The table covers 7 crystals of space group Pm that contain selenium. Each row gives the density, volume per atom and lattice parameter b as calculated with WC in SIESTA.

| crystal | density (g/cm³) | volume per atom (Å³) | b (Å) |
|---|---|---|---|
| Cd4TeSeS2 | 5.4 | 27.89 | 4.294 |
| ZnCd3Se2S2 | 5.1 | 25.43 | 4.155 |
| Ta2W2Te6SeS | 9.2 | 24.12 | 3.439 |
| Mg3CdSe2S2 | 3.3 | 25.43 | 4.186 |
| MgZn2CdTe3Se | 5.1 | 29.73 | 4.366 |
| ZnCd3TeSeS2 | 5.2 | 26.82 | 4.245 |
| TaWTe3Se | 9.4 | 24.36 | 3.472 |

MgZn2CdTe3Se has the largest lattice parameter b in the table at 4.366 Å, and Ta2W2Te6SeS the smallest lattice parameter b at 3.439 Å. There is a tendency for the lattice parameter b to be larger where the volume per atom is larger. Averaged over the 3 entries that contain zinc, the lattice parameter b is 4.255 Å. The remaining crystals average 3.848 Å. These results do not establish that all the crystals can be made, and some of them have only been described on paper.